### A table of mean nearest-neighbour distance and surface energy for films with (001) faces

Below you will find 11 films with (001) faces, together with their mean nearest-neighbour distance and surface energy. These numbers were calculated using UPET and PET-OMat-S.

| crystal | crystal structure | film | mean nearest-neighbour distance (Å) | surface energy (J/m²) |
|---|---|---|---|---|
| CuAgSn(001) | I4/mmm | 6.3 Å | 2.73 | 0.406 |
| ZrAs2(001) | Pnma | 18.0 Å | 2.70 | 1.176 |
| LiBr(001) | rock salt | 13.8 Å | 2.68 | 0.091 |
| CdCl2(001) | Pnnm | 7.8 Å | 2.55 | 0.131 |
| NiCu(001) | C2/m | 15.4 Å | 2.45 | 2.173 |
| ZrNi4As2(001) | P4_2/mnm | 7.4 Å | 2.40 | 1.591 |
| Co2SbAsSe2(001) | P2_1 | 5.8 Å | 2.34 | 0.637 |
| NiSi(001) | Pnma | 11.1 Å | 2.28 | 1.815 |
| CoNiSiGe(001) | P2_1/m | 5.9 Å | 2.28 | 1.388 |
| Zr3CN2(001) | Immm | 4.9 Å | 2.25 | 2.350 |
| Ti3CN2(001) | Immm | 4.5 Å | 2.09 | 2.748 |

Of the crystals in the table, CuAgSn(001) has the largest mean nearest-neighbour distance, at 2.73 Å, and Ti3CN2(001) has the smallest, at 2.09 Å. As a rule, crystals with a larger mean nearest-neighbour distance have a lower surface energy, though there are exceptions. Compare NiCu(001) with CoNiSiGe(001). Although NiCu(001) has the larger mean nearest-neighbour distance of the two (2.45 Å and 2.28 Å), its surface energy of 2.173 J/m² is higher than the 1.388 J/m² of CoNiSiGe(001).